### A table of maximum shift of a host atom and defect formation energy for point defects in crystals that contain selenium

The following table gives calculated values for the maximum shift of a host atom and defect formation energy of 16 point defects in crystals that contain selenium. The calculations were carried out in MACE with MACE-MPA-0.

| crystal | crystal structure | defect | max. shift of a host atom (Å) | defect formation energy (eV) |
|---|---|---|---|---|
| Pb7TeSeS5 | R3m | Pb vacancy (site 4 of 7), cell of 41 atoms | 0.17 | 1.29 |
| InCuSe2 | P-4m2 | Se vacancy, cell of 31 atoms | 0.60 | 2.00 |
| Hg6TeSe5 | P3m1 | Hg vacancy (site 5 of 6), cell of 35 atoms | 0.27 | 1.27 |
| Y2TeSe | R-3m | Te vacancy, cell of 27 atoms | 0.17 | 3.42 |
| Sc4Se3S3 | – | Sc vacancy (site 1 of 2), sheet, cell of 19 atoms | 0.77 | 4.79 |
| ZnSe | I-4m2 | Zn interstitial, +1.2% biaxial strain in the (001) plane, cell of 33 atoms | 0.19 | 3.76 |
| Ge6Te5Se | Cm | Ge-on-Te antisite (site 3 of 5), cell of 36 atoms | 0.36 | 1.15 |
| Nb4GaSe8 | F-43m | Ga-on-Nb antisite, cell of 26 atoms | 0.15 | 1.30 |
| MgZnCd2Se4 | I-4 | Cd vacancy (site 2 of 2), cell of 31 atoms | 0.17 | 2.17 |
| Mg4CdSe5 | R3m | Mg vacancy (site 3 of 4), cell of 29 atoms | 0.10 | 4.16 |
| MgZnSe2 | P3m1 | Se-on-Zn antisite, cell of 36 atoms | 0.22 | 2.98 |
| BeSe | zinc blende | Li interstitial, cell of 33 atoms | 0.12 | 0.22 |
| ZnCd3Te3Se | R3m | Cd-on-Zn antisite, cell of 32 atoms | 0.19 | -0.02 |
| ZnCd3Te2Se2 | P3m1 | Cd-on-Se antisite (next to 3 Cd and 1 Zn), cell of 32 atoms | 0.39 | 2.71 |
| Na3AlGeSe | Ima2 | Se interstitial, cell of 25 atoms | 3.05 | -1.32 |
| Ga2SeS | – | Se vacancy, sheet, cell of 31 atoms | 0.46 | 2.43 |

If we compare defect formation energy and maximum shift of a host atom, no consistent pattern emerges in this set.

Each defect is neutral, and its energy is taken relative to the pure elements, with which atoms are exchanged.